Calculated effective electron mass and minimum direct gap of crystals that contain zinc

Calculations with PBEsol in GPAW 26.7.0 supply the effective electron mass and minimum direct gap of the 18 crystals that contain zinc gathered in the following table. The structures used here had been relaxed beforehand with PBE. As with any calculations of this type, they do not establish that all of these crystals can be made, and some exist only on paper.

| crystal | structure | electron mass (mₑ) | minimum direct gap (eV) |
|---|---|---|---|
| ZnCdHgS3 | P3m1 | 0.06 | 0.34 |
| ZnAg2SiSe4 | I-4 | 0.08 | 0.66 |
| MgZnCd2Te4 | I-4 | 0.09 | 1.00 |
| MgZn3Te4 | P3m1 | 0.09 | 1.10 |
| MgZn2CdSe4 | P-42m | 0.10 | 1.12 |
| MgZn3Se4 | P3m1 | 0.10 | 1.23 |
| Zn3HgS4 | P3m1 | 0.11 | 0.66 |
| MgZn3Te2S2 | P3m1 | 0.11 | 0.41 |
| MgZn2Cd3S6 | P3m1 | 0.15 | 1.30 |
| Mg2ZnCdS4 | I-42m | 0.20 | 2.13 |
| ZnSiN2 | R3m | 0.20 | 0.61 |
| MgZnGa4O8 | F-43m | 0.24 | 2.68 |
| ZnPb2Se2S | Cm | 0.31 | 1.33 |
| Mg5ZnO6 | Cmmm | 0.31 | 3.56 |
| Mg4ZnO5 | I4/m | 0.32 | 3.58 |
| Zn3PbTe4 | P3m1 | 0.52 | 1.07 |
| HfZnF6 | Fm-3m | 0.58 | 6.57 |
| HfTiZn2O6 | C2/m | 1.21 | 2.45 |

Broadly, the minimum direct gap and the effective electron mass move in the same direction: the larger the one, the larger the other, with some exceptions. An exception appears with Mg2ZnCdS4 and Zn3PbTe4. Although Mg2ZnCdS4 has the larger minimum direct gap (2.13 eV against 1.07 eV), its effective electron mass of 0.20 mₑ is smaller than the 0.52 mₑ of Zn3PbTe4.